Electron affinity, mean nearest-neighbour distance and minimum direct gap for a set of films that contain oxygen

For 16 films that contain oxygen, electron affinity, mean nearest-neighbour distance and minimum direct gap were computed at the PBE level using the unnamed plane-wave code and are summarized in the table.

| crystal | crystal structure | film | electron affinity (eV) | mean nearest-neighbour distance (Å) | minimum direct gap (eV) |
|---|---|---|---|---|---|
| GaInO3(001) | C2/m | 11.9 Å | 6.0 | 1.92 | 0.54 |
| MgZn3Cd2O6(100) | C2 | 15.2 Å | 4.9 | 2.00 | 0.86 |
| MgCd2O3(11-20) | P3m1 | 8.7 Å | 4.6 | 2.05 | 0.99 |
| In2O3(0001) | R-3c | 12.3 Å | 5.1 | 2.11 | 1.21 |
| Lu2Si3N4O3(100) | P-42_1m | 11.4 Å | 3.3 | 1.75 | 1.44 |
| MgZn3CdGeO6(10-10) | – | 10 Å, Ge at the surface | 4.2 | 1.98 | 1.46 |
| SnO2(0001) | P3_121 | 12.8 Å | 5.9 | 1.98 | 1.48 |
| MgZn3O4(11-20) | P3m1 | 8.2 Å | 4.2 | 1.94 | 1.66 |
| Rb2SnO2(100) | P2_12_12_1 | 5.9 Å | 1.0 | 2.36 | 1.90 |
| ScInO3(11-20) | R3c | 10.9 Å | 4.6 | 2.06 | 1.99 |
| Mg4Zn3O7(100) | C2/m | 9.5 Å | 2.9 | 2.04 | 2.37 |
| TaInO4(001) | P2/c | 5.2 Å | 4.3 | 1.92 | 2.65 |
| TiWO5(100) | Pmn2_1 | 3.8 Å | 4.3 | 1.78 | 2.70 |
| Sc2TaNbO8(010) | Cmmm | 6.9 Å | 4.0 | 1.97 | 3.23 |
| ScAlO3(11-20) | R3c | 10.2 Å | 2.8 | 1.90 | 3.92 |
| HfO2(100) | Pca2_1 | 10.6 Å | 2.9 | 2.02 | 4.13 |

Rb2SnO2(100) has the largest mean nearest-neighbour distance in the table (2.36 Å), and Lu2Si3N4O3(100) has the smallest mean nearest-neighbour distance (1.75 Å). Mean nearest-neighbour distance varies independently of minimum direct gap across the listed crystals, as far as the table shows.